# Volume per atom and density computed for crystals of space group Amm2

What follows is a table of volume per atom and density for 11 crystals of space group Amm2, computed with PBE+D3(BJ) in the unnamed plane-wave code.

| crystal | volume per atom (Å³) | density (g/cm³) |
|---|---|---|
| ScB5P6 | 15.53 | 2.538 |
| LaCeTe6 | 30.50 | 7.110 |
| BaZrTe6 | 30.30 | 6.811 |
| InB5P3N3 | 13.21 | 3.183 |
| KAlTe2 | 31.24 | 4.269 |
| B5SbP6 | 16.23 | 3.083 |
| LiAlTe2 | 25.24 | 4.755 |
| NaAlTe2 | 27.62 | 4.587 |
| InB5P6 | 16.85 | 2.913 |
| AlB5P6 | 16.33 | 2.261 |
| AlB5Sb6 | 23.00 | 4.884 |

The volume per atom ranges from 13.21 Å³ for InB5P3N3 up to 31.24 Å³ for KAlTe2. There is a tendency for a higher density to go with a larger volume per atom. It is a tendency, not a strict rule.

An example that does not fit is InB5P3N3, whose density of 3.183 g/cm³ is higher than the 2.261 g/cm³ of AlB5P6, while its volume per atom, at 13.21 Å³, is smaller than the 16.33 Å³ of AlB5P6. To get the density, divide the mean atomic mass by the volume per atom. Taking mass in u and volume in Å³, the quotient times 1.6605 gives g/cm³. The 5 crystals that contain phosphorus have a mean volume per atom of 15.63 Å³, the others one of 27.98 Å³. Take LiAlTe2 25.24 Å³, NaAlTe2 27.62 Å³, KAlTe2 31.24 Å³. Only one element is replaced each time, by the next one down the same group, and the volume per atom goes up at each step.